Minimum direct gap and formation energy across crystals of three elements

Calculated minimum direct gap and formation energy for 8 crystals of three elements follow. Method: PBEsol, program: Quantum ESPRESSO 7.5. The mean atomic mass column comes from the chemical formula, not from the calculations.

| crystal | structure | mean atomic mass (u) | minimum direct gap (eV) | formation energy (eV/atom) |
|---|---|---|---|---|
| Ga2InN3 | C2/m | 49 | 0.4 | −0.009 |
| Zr2GeO6 | C222 | 39 | 4.7 | −2.661 |
| Tl4PbI6 | Pbam | 162 | 2.1 | −0.785 |
| Zn5Cd2Te7 | R3m | 103 | 0.8 | −0.364 |
| K2SiO3 | Cmc2_1 | 26 | 4.0 | −2.376 |
| Zn3Te2Se | I-4m2 | 88 | 1.0 | −0.463 |
| CsRbO2 | Imm2 | 63 | 1.8 | −1.092 |
| TaAlO4 | C2/c | 45 | 3.3 | −2.963 |

Crystals with a higher formation energy mostly have a smaller minimum direct gap. Zr2GeO6 and TaAlO4 break the pattern. Formation energy: −2.661 eV/atom for Zr2GeO6, −2.963 eV/atom for TaAlO4. Minimum direct gap: 4.7 eV for Zr2GeO6, 3.3 eV for TaAlO4, so the minimum direct gap of Zr2GeO6 is larger.